# Crystals of space group P6_3/mmc: Debye temperature, maximum zone-centre phonon frequency without LO shift and density

We calculated the Debye temperature, maximum zone-centre phonon frequency without LO shift and density of 11 crystals of space group P6_3/mmc. The method was PET-OMat-S, and the program was UPET. The mean atomic mass in the table comes from the formula alone. No calculation was needed for it.

| crystal | elastic Debye temperature (K) | mean atomic mass (u) | max. phonon at Γ, no LO shift (cm⁻¹) | density (g/cm³) |
|---|---|---|---|---|
| Sn | 184.19 | 118.71 | 178.6 | 5.357 |
| HfCuSn | 276.92 | 120.25 | 204.3 | 10.799 |
| Zr2HfC | 332.88 | 93.24 | 521.5 | 8.373 |
| Ni3Pd | 362.67 | 70.62 | 262.8 | 9.753 |
| ScTl3C3 | 253.18 | 99.16 | 511.1 | 9.446 |
| Zr2TaC | 317.07 | 93.85 | 539.6 | 9.040 |
| ZrCuPb | 263.68 | 120.66 | 180.4 | 10.109 |
| ScReC2 | 618.32 | 63.80 | 773.2 | 9.762 |
| MoN | 725.51 | 54.98 | 595.3 | 9.047 |
| Zr3CN2 | 640.05 | 52.28 | 664.1 | 6.963 |
| InCo2 | 222.46 | 77.56 | 255.5 | 9.111 |

Of all crystals listed, ScReC2 has the highest maximum zone-centre phonon frequency without LO shift (773.2 cm⁻¹). Sn has the lowest maximum zone-centre phonon frequency without LO shift (178.6 cm⁻¹). In this table, maximum zone-centre phonon frequency without LO shift and Debye temperature mostly rise together. A few crystals may depart from this. An example against the trend is ScTl3C3. Its maximum zone-centre phonon frequency without LO shift of 511.1 cm⁻¹ exceeds the 204.3 cm⁻¹ of HfCuSn. Its Debye temperature of 253.18 K is nonetheless lower than that of HfCuSn, which is 276.92 K. Another exception is found for Zr2TaC and Ni3Pd. The maximum zone-centre phonon frequency without LO shift of Zr2TaC is higher, at 539.6 cm⁻¹ compared with 262.8 cm⁻¹ for Ni3Pd. Yet the Debye temperature of Zr2TaC is lower, at 317.07 K compared with 362.67 K. Splitting the table helps here. The 5 crystals that contain carbon average 601.9 cm⁻¹ in maximum zone-centre phonon frequency without LO shift, and the rest average 279.5 cm⁻¹.